### Calculated maximum atomic spin moment and gap between filled and empty levels for point defects in crystals that contain lithium

Listed below are 9 point defects in crystals that contain lithium together with their maximum atomic spin moment and gap between filled and empty levels, each obtained from a PBE0 calculation in VASP 6.6.1. Prior to these calculations, all structures had been relaxed using PBEsol.

| crystal | crystal structure | defect | max. spin moment of an atom (μB) | gap between filled and empty levels (eV) |
|---|---|---|---|---|
| Cs4LiFeBr8 | P4/mmm | Cs vacancy, cell of 27 atoms | 3.1 | 1.13 |
| LiAl10CuO16 | P2/m | Zn-doped, cell of 28 atoms | 0.7 | 4.25 |
| Li8TiO6 | P6_3cm | F interstitial, cell of 31 atoms | 0.5 | 4.00 |
| LiI | wurtzite | S-doped, cell of 36 atoms | 0.5 | 2.04 |
| LiO | P6_3/mmc | Li interstitial, cell of 33 atoms | 0.4 | 3.95 |
| LiAlS2 | R3m | Pb-doped, cell of 28 atoms | 0.3 | 1.65 |
| Na3Li3CdBr8 | C2/m | Li vacancy (site 2 of 2), cell of 29 atoms | 0.1 | 0.00 |
| SrLiIn3P4 | P-43m | 16.7% Cd | 0.1 | 0.00 |
| Li2O | antifluorite | Li vacancy, cell of 47 atoms | 0.1 | 0.00 |

Crystals with a larger gap between filled and empty levels tend, on the whole, to have a larger maximum atomic spin moment as well. The Li interstitial in LiO and the Cs vacancy in Cs4LiFeBr8 illustrate an exception: the gap between filled and empty levels of the Li interstitial in LiO (3.95 eV) is larger than that of the Cs vacancy in Cs4LiFeBr8 (1.13 eV), but the maximum atomic spin moment of the Li interstitial in LiO (0.4 μB) is smaller than that of the Cs vacancy in Cs4LiFeBr8 (3.1 μB). The 4 crystals that contain oxygen have a mean gap between filled and empty levels of 3.05 eV, against 0.96 eV for the rest.